### Films that contain cobalt: density of states near the Fermi level and work function

The following table covers 17 films that contain cobalt. The density of states near the Fermi level and work function given there were calculated in CP2K with LDA. Before these calculations, the structures were relaxed with PBEsol.

| crystal | crystal structure | film | DOS within 0.2 eV of the Fermi level (states/eV per atom) | work function (eV) |
|---|---|---|---|---|
| LaAl4Co(001) | Pmma | 13.8 Å | 0.44 | 3.370 |
| Al3CoNi2(10-10) | P-3m1 | 3.5 Å | 0.59 | 4.314 |
| TiCoNiSi2(100) | I-4m2 | 3.6 Å | 0.79 | 4.476 |
| MnCo2Si(110) | Heusler | 3.9 Å | 0.90 | 4.527 |
| TiCoSi(010) | Pnma | 5.5 Å | 0.78 | 4.625 |
| CoNiSiGe(010) | P2_1/m | 9.8 Å | 0.47 | 4.625 |
| CdCoNiGe(110) | P4mm | 4.0 Å | 1.37 | 4.638 |
| MnAlCo2(110) | Heusler | 4.0 Å | 1.42 | 4.656 |
| LaCo2P2(101) | I4/mmm | 10.6 Å | 0.82 | 4.685 |
| ZrCo2Si2(100) | I4/mmm | 3.7 Å | 0.93 | 4.875 |
| Al2CoCu(110) | P4/mmm | 6.0 Å | 0.59 | 4.885 |
| VCo2MoSi2(100) | Pmn2_1 | 3.5 Å | 1.22 | 4.922 |
| CoNi2Si6(10-10) | P-3m1 | 9.8 Å | 0.33 | 4.936 |
| CoNiSi2(110) | Pmm2 | 6.5 Å | 0.61 | 5.045 |
| CoNiSi4(100) | Pmmn | 7.5 Å | 0.42 | 5.157 |
| Co2NiSi6(11-20) | P-3m1 | 7.5 Å | 0.54 | 5.168 |
| CoSi2(111) | fluorite | 6.1 Å | 0.56 | 5.322 |

In this table, the density of states near the Fermi level and the work function do not appear to be related in any clear way. The density of states near the Fermi level is highest for MnAlCo2(110) and lowest for CoNi2Si6(10-10), at 1.42 states/eV per atom and 0.33 states/eV per atom.